For 6 films with (110) faces, we calculated minimum direct gap, electron affinity and ionisation energy with HSE06 as implemented in Quantum ESPRESSO, and the results are collected below. Before these calculations, the crystal structures were relaxed with a different method, PBEsol.

| crystal | crystal structure | film | minimum direct gap (eV) | electron affinity (eV) | ionisation energy (eV) |
|---|---|---|---|---|---|
| AlP(110) | zinc blende | 3.9 Å | 3.2 | 3.525 | 6.6 |
| Si(110) | diamond | 3.8 Å, H-capped | 2.9 | 2.671 | 5.5 |
| NaCl(110) | rock salt | 11.9 Å | 5.6 | 1.586 | 7.2 |
| RbBr(110) | rock salt | 14.5 Å | 4.9 | 1.351 | 6.2 |
| BP(110) | zinc blende | 8.0 Å | 2.0 | 4.834 | 6.2 |
| KHS(110) | Pmc2_1 | 4.1 Å | 3.9 | 1.111 | 5.0 |

At one end of the minimum direct gap range we find NaCl(110) with 5.6 eV, and at the other end BP(110) with 2.0 eV. There is a clear tendency in the table for a larger minimum direct gap to come with a smaller electron affinity. The tendency does not hold for NaCl(110) compared with KHS(110). Although the minimum direct gap of NaCl(110) is larger, at 5.6 eV against 3.9 eV, its electron affinity of 1.586 eV is larger than the 1.111 eV of KHS(110).